We calculated the band gaps of 15 crystals that contain nitrogen. The method was PBE0, and the program was VASP 6.6.1. The atomic positions and cell shapes were taken from a prior r2SCAN relaxation. The mean atomic mass is not a calculated result. It follows directly from the chemical formula.

| crystal | structure | band gap (eV) | mean atomic mass (u) |
|---|---|---|---|
| Ga3B2N5 | I-4m2 | 5.03 | 30.1 |
| ScAl3Ga4N8 | Pm | 4.71 | 32.3 |
| Al3InN4 | Cm | 4.43 | 31.5 |
| Mg3Zn3Al4N8 | C2 | 3.96 | 27.2 |
| Sc3Al2InN6 | C2 | 3.26 | 32.3 |
| Sc2Al2GaN5 | C2/m | 3.15 | 28.4 |
| Mg3Zn3Ga4N8 | C2 | 3.05 | 36.7 |
| Sc3InN4 | P2_1/m | 2.62 | 38.2 |
| InAlN2 | R3m | 2.61 | 42.5 |
| Y2Sc2AlInN6 | Cm | 2.55 | 41.1 |
| AlIn5N6 | P31m | 1.97 | 57.1 |
| AlGaIn3N5 | R3m | 1.91 | 51.1 |
| InN | wurtzite | 1.27 | 64.4 |
| In3P2N | I-4m2 | 0.93 | 70.1 |
| AlGaPN | R3m | 0.90 | 35.4 |

In this table, the band gap mostly falls as the mean atomic mass rises. A few crystals may depart from this. InAlN2 and AlGaPN run against this trend. InAlN2 has the higher mean atomic mass (42.5 u against 35.4 u). Yet its band gap is larger, at 2.61 eV against 0.90 eV.

These calculations say nothing about whether all the crystals can be made. A few of them exist only on paper.